Sheets that contain selenium: mean nearest-neighbour distance and work function

Here we have 11 sheets that contain selenium, and for each one the mean nearest-neighbour distance and work function were calculated with rev-vdW-DF2, using Quantum ESPRESSO 7.5.

```
crystal              form  mean nearest-neighbour distance (Å)  work function (eV)
HfWSe4           2 layers                                 2.58                5.76
TaSn3Se8         2 layers                                 2.63                5.76
TiSe2        single layer                                 2.55                5.51
VSe2             3 layers                                 2.47                5.31
Zr2TiWSe8    single layer                                 2.59                5.23
GeTeSe       single layer                                 2.70                5.23
ZrHfTe2Se2       2 layers                                 2.75                5.13
PtTeSe       single layer                                 2.62                5.11
Hf3Te2Se2S2      2 layers                                 2.65                5.11
PtSe2            4 layers                                 2.53                5.01
ReTeSe       single layer                                 2.60                4.53
```

The 5 crystals that contain tellurium have a mean work function of 5.02 eV, while the others average 5.43 eV. Sorting by mean nearest-neighbour distance leaves the work functions scattered, so for this set there is no clear link between them.